## Computed elastic constant C13 and bulk modulus for crystals that contain arsenic

Listed below are 8 crystals that contain arsenic with their elastic constant C13 and bulk modulus, each worked out in UPET with PET-OMAD-S.

| crystal | structure | C13 (GPa) | bulk modulus (GPa) |
|---|---|---|---|
| AlWAsC | P3m1 | 99.0 | 146.2 |
| GaInAs2N4 | P3m1 | 74.1 | 124.2 |
| SrAs2O6 | P-31m | 55.5 | 113.6 |
| Al8SbAsP6 | R3m | 42.4 | 75.8 |
| AlIn3As2P2 | R3m | 35.9 | 61.9 |
| CaHgAs | P-62m | 34.6 | 52.5 |
| Ga2In4Sb5As | P3m1 | 25.1 | 44.4 |
| LiBeAs | P4/nmm | 18.5 | 53.7 |

The bulk modulus ranges from 44.4 GPa for Ga2In4Sb5As up to 146.2 GPa for AlWAsC. On the whole, crystals with a higher elastic constant C13 also have a higher bulk modulus, though not every pair follows this. Not every crystal fits, though. CaHgAs has a higher elastic constant C13 than LiBeAs (34.6 GPa against 18.5 GPa), yet a lower bulk modulus (52.5 GPa against 53.7 GPa).